# Interlayer binding energy and minimum direct gap for sheets that contain antimony

Here are interlayer binding energy and minimum direct gap for 7 sheets that contain antimony. The calculations used PBE+D3(BJ) and were carried out in Quantum ESPRESSO 7.5.

```
crystal                       form  binding energy of the two layers (J/m²)  minimum direct gap (eV)
BiSbTe3    turned 180°, Te over Te                                     0.24                     0.82
BiSbTe2S   turned 180°, Te over Sb                                     0.41                     0.65
Sb2Te2Se   turned 180°, Te over Sb                                     0.42                     0.44
BiSbTe2Se     parallel, Te over Te                                     0.25                     0.75
Sb2Te3        parallel, Te over Te                                     0.25                     0.70
BiSbS3          parallel, S over S                                     0.20                     0.94
Sb2TeSeS      parallel, Te over Sb                                     0.36                     0.45
```

Crystals with a higher interlayer binding energy mostly have a smaller minimum direct gap. Compare BiSbTe2S with Sb2TeSeS. The interlayer binding energy of BiSbTe2S, 0.41 J/m², is higher than the 0.36 J/m² of Sb2TeSeS. The minimum direct gap of BiSbTe2S, 0.65 eV, is larger than the 0.45 eV of Sb2TeSeS. This goes against the tendency.

For the 4 crystals that contain bismuth, the minimum direct gap averages 0.79 eV. For all others it averages 0.53 eV. The minimum direct gap ranges from 0.44 eV for Sb2Te2Se to 0.94 eV for BiSbS3.